Computed band gaps for crystals of space group R3m that contain sulfur

The following table gives calculated band gaps for 6 crystals of space group R3m that contain sulfur. The calculations used PBE and were carried out in FLEUR. Before these calculations, all structures had been relaxed with LDA. The mean atomic mass follows from the formula, so it does not depend on the method used.

```
crystal	band gap (eV)	mean atomic mass (u)
In2CS	0.0	68.4
AlAgSeS	0.0	61.5
Hg2SeS	0.0	128.1
Cd2SeS	0.8	84.0
Zn2SeS	1.7	60.4
Mg2SeS	2.9	39.9
```

In most rows, a higher mean atomic mass is paired with a smaller band gap. Treat this as a tendency, not a rule. A counterexample: Cd2SeS (mean atomic mass 84.0 u, band gap 0.8 eV) and AlAgSeS (mean atomic mass 61.5 u, band gap 0.0 eV). The mean atomic mass of Cd2SeS is higher, yet its band gap is larger. For Zn2SeS 1.7 eV, Cd2SeS 0.8 eV, Hg2SeS 0.0 eV, where only one element changes down a group of the periodic table, the band gap decreases throughout.